## Calculated mean nearest-neighbour distance and surface energy of films with (11-20) faces

Calculations with UPET at the PET-OMAD-S level yielded the mean nearest-neighbour distance and surface energy reported below for 16 films with (11-20) faces.

| crystal | crystal structure | film | mean nearest-neighbour distance (Å) | surface energy (J/m²) |
|---|---|---|---|---|
| CoPdO2(11-20) | R-3m | 7.0 Å | 1.871 | 1.711 |
| ZrSiC2(11-20) | R3m | 5.0 Å | 1.927 | 1.579 |
| HfWN2(11-20) | P-6m2 | 3.7 Å | 2.028 | 1.414 |
| TaNbCN(11-20) | R3m | 4.7 Å | 2.129 | 3.021 |
| AlGa3AsP3(11-20) | R3m | 5.8 Å | 2.348 | 0.870 |
| Al3GaAs3P(11-20) | R3m | 6.0 Å | 2.405 | 0.826 |
| GaAlAs2(11-20) | R3m | 8.0 Å | 2.439 | 0.707 |
| Mg2GeSe3(11-20) | P-3m1 | 3.9 Å | 2.516 | 0.354 |
| AlIn2SbAs2(11-20) | P3m1 | 6.5 Å | 2.585 | 0.501 |
| Al2GaSb3(11-20) | P3m1 | 4.4 Å | 2.614 | 0.517 |
| NaAgBrCl(11-20) | R3m | 4.1 Å | 2.616 | 0.216 |
| Ca2BrCl3(11-20) | P-6m2 | 7.1 Å | 2.634 | 0.131 |
| Ga2BiSb(11-20) | R3m | 4.5 Å | 2.639 | 0.388 |
| CaPbS2(11-20) | R-3m | 4.1 Å | 2.661 | 0.443 |
| SrIn2As2(11-20) | P6_3/mmc | 8.6 Å | 2.692 | 0.677 |
| GeTe(11-20) | R3m | 12.5 Å | 2.793 | 0.342 |

- The mean nearest-neighbour distance ranges from 1.871 Å for CoPdO2(11-20) to 2.793 Å for GeTe(11-20).
- The mean nearest-neighbour distance tends to decrease as the surface energy increases, so that crystals whose surface energy is higher mostly show a smaller mean nearest-neighbour distance.
- This trend does not hold for every pair, however. Of SrIn2As2(11-20) and Mg2GeSe3(11-20), SrIn2As2(11-20) has the higher surface energy (0.677 J/m² against 0.354 J/m²), yet its mean nearest-neighbour distance (2.692 Å) is larger than that of Mg2GeSe3(11-20) (2.516 Å).